**Density of states near the Fermi level and volume per atom across crystals that contain bismuth**

The table lists density of states near the Fermi level and volume per atom for 10 crystals that contain bismuth, all computed with PBEsol in VASP.

```
crystal,structure,DOS within 0.2 eV of the Fermi level (states/eV per atom),volume per atom (Å³)
AuBiSe2,P3m1,0.26,28.65
Ca2ScMnBi4,P-4m2,0.63,27.62
In7Bi,P-6m2,0.52,26.53
BiSe3,R3m,0.70,24.71
In3Ag3Bi2,Pm,0.39,23.79
CuAuBi,P4/nmm,0.36,19.46
Re3Bi2S3,P-62m,0.87,19.16
InNi4Bi,F-43m,0.65,14.26
TiRuBi2O6,C2/m,0.39,12.28
LaTi2BiO6,R32,0.40,11.99
```

Here the density of states near the Fermi level and the volume per atom look unrelated.